Listed: Debye temperature and density of 8 crystals of space group Cm. All values were calculated with PET-OMat-S in UPET 0.3.1.

| crystal | elastic Debye temperature (K) | density (g/cm³) |
|---|---|---|
| YSc4InN6 | 678.79 | 5.250 |
| Al3GaIn2N6 | 598.12 | 5.162 |
| TaMo3CN | 390.93 | 10.834 |
| Zr3Hf2TiN4 | 390.03 | 8.751 |
| Zn4CdTe2Se2S | 234.23 | 5.159 |
| SiGe3Pb2 | 207.87 | 6.241 |
| Sr2Mg3CdBi2Sb2 | 202.48 | 5.322 |
| TiWSnTe6 | 133.48 | 7.064 |

The Debye temperature is of no clear help in judging the density for these crystals.